## Comparison of crystals of space group Fm-3m that contain platinum by calculated maximum zone-centre phonon frequency without LO shift and volume per atom

For 6 crystals of space group Fm-3m that contain platinum, the maximum zone-centre phonon frequency without LO shift and volume per atom were calculated with PBE using VASP, and the results are given in the table.

\begin{tabular}{lrr}
\hline
crystal & max. phonon at Γ, no LO shift (cm⁻¹) & volume per atom (Å³) \\
\hline
Cs2PtBr6 & 218 & 37.5 \\
Rb2PtBr6 & 222 & 34.5 \\
K2PtBr6 & 225 & 32.8 \\
FeNi6Pt & 280 & 11.7 \\
K2PtCl6 & 328 & 27.8 \\
Li3Pt & 403 & 14.0 \\
\hline
\end{tabular}

- The highest maximum zone-centre phonon frequency without LO shift in the table is found for Li3Pt (403 cm⁻¹), and the lowest maximum zone-centre phonon frequency without LO shift for Cs2PtBr6 (218 cm⁻¹).
- An inverse relation between maximum zone-centre phonon frequency without LO shift and volume per atom is seen: the crystals with a higher maximum zone-centre phonon frequency without LO shift mostly show a smaller volume per atom.
- The tendency does not hold for K2PtCl6 and FeNi6Pt. With a maximum zone-centre phonon frequency without LO shift of 328 cm⁻¹, K2PtCl6 exceeds FeNi6Pt (280 cm⁻¹), but its volume per atom, 27.8 Å³, is larger than that of FeNi6Pt, 11.7 Å³.
- Along the series K2PtBr6 225 cm⁻¹, Rb2PtBr6 222 cm⁻¹, Cs2PtBr6 218 cm⁻¹, in which one element is replaced by the next member of its group, the maximum zone-centre phonon frequency without LO shift falls at each step.
- When the table is divided into the 3 crystals that contain bromine and the others, mean maximum zone-centre phonon frequencies without LO shift of 222 cm⁻¹ and 337 cm⁻¹ are found, respectively.